The table below lists the longitudinal speed of sound, elastic constant C13, transverse speed of sound and maximum zone-centre phonon frequency without LO shift of 8 crystals that contain carbon. All values were calculated with PET-OMat-S in UPET 0.3.1.

| crystal | structure | longitudinal speed of sound (km/s) | C13 (GPa) | transverse speed of sound (km/s) | max. phonon at Γ, no LO shift (cm⁻¹) |
|---|---|---|---|---|---|
| Si4SnC5 | I-4 | 9.7 | 114.3 | 6.1 | 802.2 |
| Al4SeC2S | I-4 | 7.9 | 80.0 | 4.6 | 738.0 |
| Si8GeC | R3m | 7.8 | 45.9 | 4.5 | 729.8 |
| TaNbC2 | R-3m | 7.0 | 208.9 | 4.0 | 654.1 |
| Hf4CN2 | I4/mmm | 5.3 | 114.0 | 3.0 | 641.5 |
| Ta2GaC | R3m | 5.1 | 134.6 | 2.9 | 656.6 |
| LuIn3C3 | P6_3/mmc | 4.9 | 52.9 | 2.9 | 574.4 |
| Hf2Ti4CN | P-3m1 | 4.9 | 65.8 | 2.4 | 633.1 |

There is a tendency here: a higher maximum zone-centre phonon frequency without LO shift usually goes along with a higher longitudinal speed of sound. The trend is not followed by Ta2GaC and TaNbC2. The maximum zone-centre phonon frequency without LO shift of Ta2GaC is higher (656.6 cm⁻¹, against 654.1 cm⁻¹ for TaNbC2), while the longitudinal speed of sound of Ta2GaC, at 5.1 km/s, is lower than the 7.0 km/s of TaNbC2. The maximum zone-centre phonon frequency without LO shift runs from 574.4 cm⁻¹ for LuIn3C3 up to 802.2 cm⁻¹ for Si4SnC5.